**Results for point defects in crystals that contain aluminium: maximum shift of a host atom, outward shift of the neighbours and defect formation energy**

The table below collects the maximum shift of a host atom, outward shift of the neighbours and defect formation energy of 8 point defects in crystals that contain aluminium, all of which were calculated with PBEsol in the unnamed plane-wave code.

| crystal | crystal structure | defect | max. shift of a host atom (Å) | mean outward shift of neighbours (Å) | defect formation energy (eV) |
|---|---|---|---|---|---|
| Y3Sc2Al3O12 | Ia-3d | Y-on-Sc antisite, cell of 80 atoms | 0.11 | 0.110 | 0.62 |
| Al3In3Sb5As | Pmm2 | Sb-on-In antisite (site 3 of 3), cell of 24 atoms | 0.16 | 0.126 | 1.49 |
| Al3Fe2 | I4/mmm | Al-on-Fe antisite, cell of 25 atoms | 0.15 | 0.128 | 1.66 |
| Ti5AlSb2 | I4/mcm | Ti-on-Al antisite, cell of 32 atoms | 0.04 | -0.020 | 1.83 |
| ZrAl3 | I4/mmm | Al vacancy (site 3 of 3), cell of 39 atoms | 0.04 | -0.014 | 1.94 |
| La2Al2I | P6_3/mmc | La vacancy, cell of 29 atoms | 0.06 | 0.008 | 2.77 |
| TiNbAl6 | C2/m | Al vacancy (next to 8 Al, 1 Nb and 3 Ti), cell of 23 atoms | 0.13 | -0.040 | 2.80 |
| Sc2AlIn2N5 | R3m | In vacancy (site 2 of 2), cell of 39 atoms | 0.14 | 0.102 | 4.50 |

On the whole, crystals with a larger maximum shift of a host atom also tend to have a larger outward shift of the neighbours, although the tendency is not without exceptions. The Al vacancy in TiNbAl6 runs against this tendency: its maximum shift of a host atom of 0.13 Å is larger than that of the Al vacancy in ZrAl3 (0.04 Å), yet its outward shift of the neighbours, -0.040 Å, is smaller than the -0.014 Å found for the Al vacancy in ZrAl3. Of all the crystals listed, the Al-on-Fe antisite in Al3Fe2 shows the largest outward shift of the neighbours (0.128 Å), while the smallest outward shift of the neighbours belongs to the Al vacancy in TiNbAl6 (-0.040 Å).

Here the defects carry no charge, and their energies are defined with respect to atoms exchanged with the pure elements.